### Calculated mean nearest-neighbour distance and formation energy of crystals that contain germanium

Below are 9 crystals that contain germanium. Their mean nearest-neighbour distance and formation energy come from PW91 calculations run in SIESTA 5.4.2. Not all of these crystals are necessarily possible to make. The calculations do not settle that, and some exist only on paper.

```
crystal        structure  mean nearest-neighbour distance (Å)  formation energy (eV/atom)
GeC2O6              C222                                1.444                     -0.8289
Zr2Si3GeN8            Pm                                1.828                     -1.0251
ZrSi3GeSnN8           Pm                                1.835                     -0.7039
Pd2PtIrSi2Ge2         Pm                                2.464                     -0.4654
PdPtSiGe              Pm                                2.503                     -0.4877
PdPtSiGe            P2_1                                2.509                     -0.4851
ZrTiSiGe            P2_1                                2.584                     -0.7437
Li18Si3Ge5          P3m1                                2.584                     -0.3380
Ge6Se5S             C2/m                                2.806                     -0.2714
```

- Crystals with a higher formation energy mostly have a larger mean nearest-neighbour distance as well, though not in every case.
- Compare Pd2PtIrSi2Ge2 and ZrTiSiGe: the formation energy is -0.4654 eV/atom for Pd2PtIrSi2Ge2 and -0.7437 eV/atom for ZrTiSiGe, while the mean nearest-neighbour distance is 2.464 Å and 2.584 Å. So here the higher formation energy goes with the smaller mean nearest-neighbour distance.
- Split by whether they contain zirconium, the crystals give mean formation energies of -0.8242 eV/atom (the 3 that do) and -0.4794 eV/atom (the rest).